Here are the density and mean nearest-neighbour distance I calculated for 6 elemental crystals, using r2SCAN+D3(BJ) as implemented in GPAW.

| crystal | structure | density (g/cm³) | mean nearest-neighbour distance (Å) |
|---|---|---|---|
| S | C222_1 | 2.16 | 1.985 |
| O | P3_221 | 2.26 | 1.421 |
| I | Cmce | 5.05 | 2.790 |
| Se | R-3m | 5.10 | 2.158 |
| Ge | diamond | 5.34 | 2.448 |
| Au | bcc | 18.64 | 2.836 |

The density and the mean nearest-neighbour distance broadly go together here, so that a higher density usually comes with a larger mean nearest-neighbour distance. Not every pair fits, though. O has a density of 2.26 g/cm³ and S one of 2.16 g/cm³, so O is the one with the higher density, and still its mean nearest-neighbour distance of 1.421 Å is smaller than the 1.985 Å of S. A similar density does not guarantee a similar mean nearest-neighbour distance: I and Se have densities of 5.05 g/cm³ and 5.10 g/cm³ but mean nearest-neighbour distances of 2.790 Å and 2.158 Å. The mean nearest-neighbour distance ranges from 1.421 Å for O up to 2.836 Å for Au.